Crystals of space group R3 that contain oxygen: calculated minimum optical phonon frequency, mean nearest-neighbour distance and density

Listed below are the calculated minimum optical phonon frequency, mean nearest-neighbour distance and density of 6 crystals of space group R3 that contain oxygen. The calculations were done with PET-OMAD-S in UPET.

| crystal | min. optical phonon at Γ (cm⁻¹) | mean nearest-neighbour distance (Å) | density (g/cm³) |
|---|---|---|---|
| MgZnSn2O6 | 123.4 | 2.04 | 6.17 |
| Na2ZrMoO6 | 89.3 | 2.02 | 4.51 |
| MgZnW2O6 | −151.5 | 1.98 | 8.72 |
| MgZnGe2O6 | 130.6 | 1.90 | 5.57 |
| MgZnSi2O6 | 150.9 | 1.82 | 4.50 |
| TiWH2O6 | −1410.2 | 1.54 | 6.56 |

At the two ends of the range in minimum optical phonon frequency are MgZnSi2O6, with 150.9 cm⁻¹, and TiWH2O6, with −1410.2 cm⁻¹. Looking down the table, one sees that the density mostly runs opposite to the minimum optical phonon frequency: crystals with a higher minimum optical phonon frequency usually have a lower density. The trend does not hold for MgZnSn2O6 and Na2ZrMoO6. Although MgZnSn2O6 has the higher minimum optical phonon frequency of the two (123.4 cm⁻¹ against 89.3 cm⁻¹), its density is higher than that of Na2ZrMoO6 (6.17 g/cm³ against 4.51 g/cm³).

Readers new to phonon tables should keep in mind that a negative entry does not describe a real vibration. It stands for an imaginary frequency, and its presence shows that the structure is not stable in the form given.